On the elastic constant C13, bulk modulus and elastic constant C44 of crystals of space group R32

Using UPET 0.3.1 with PET-OMAD-S, we computed elastic constant C13, bulk modulus and elastic constant C44 for 17 crystals of space group R32. The values follow.

| crystal | C13 (GPa) | bulk modulus (GPa) | C44 (GPa) |
|---|---|---|---|
| Zr3Mo3Si2 | 112.3 | 164.26 | 87.7 |
| TaNb2N3 | 157.9 | 302.45 | 189.1 |
| TaW2N3 | 255.4 | 350.28 | 138.0 |
| Ta3Al2W3 | 154.4 | 205.31 | 110.6 |
| Ta3Nb3Ge2 | 131.6 | 170.28 | 83.5 |
| GaInS3 | 52.1 | 83.68 | 20.4 |
| Ru11Mo | 193.7 | 319.98 | 163.7 |
| Ta3Nb3Pb2 | 142.2 | 159.42 | 60.8 |
| Nb3Al2W3 | 143.7 | 191.52 | 100.5 |
| Al2Ru3Mo3 | 174.8 | 233.36 | 112.6 |
| Al2W3Mo3 | 162.9 | 237.24 | 149.7 |
| Ni3Se2 | 65.4 | 120.13 | 48.2 |
| Ta3Nb3Al2 | 125.0 | 153.79 | 71.0 |
| TaV2N3 | 146.6 | 310.55 | 213.7 |
| AlInS3 | 55.7 | 88.91 | 31.0 |
| VW2N3 | 253.9 | 349.98 | 149.1 |
| Ni3S2 | 81.6 | 142.99 | 59.2 |

- Crystals whose bulk modulus is higher tend to have a higher elastic constant C44 as well.
- Compared with TaNb2N3, TaW2N3 has a higher bulk modulus (350.28 GPa, 302.45 GPa) and still a lower elastic constant C44 (138.0 GPa, 189.1 GPa).
- With 213.7 GPa, TaV2N3 tops the table in elastic constant C44. At the bottom is GaInS3, with 20.4 GPa.